The table below lists the change in volume per atom and density of states near the Fermi level of 6 point defects in crystals that contain vanadium, all calculated with r2SCAN+rVV10 in the unnamed code.

```
crystal  crystal structure                      defect  change in volume (%)  DOS within 0.4 eV of the Fermi level (states/eV per atom)
VWS4                 P-6m2                    6.25% Br                  0.53                                                      0.292
VPt3S8               P-3m1  Nb-doped, cell of 36 atoms                  2.23                                                      0.328
VB2                 P6/mmm  Ti-doped, cell of 24 atoms                  1.16                                                      0.364
VRu              CsCl type  Mo-doped, cell of 32 atoms                  1.03                                                      1.230
VPt3                I4/mmm  Au-doped, cell of 32 atoms                  0.47                                                      0.795
V7Co                 Im-3m  Zr-doped, cell of 32 atoms                  1.95                                                      1.236
```

The density of states near the Fermi level does not follow the change in volume per atom in any recognisable way here. The largest change in volume per atom in the table belongs to Nb-doped VPt3S8 (2.23 %), the smallest to Au-doped VPt3 (0.47 %).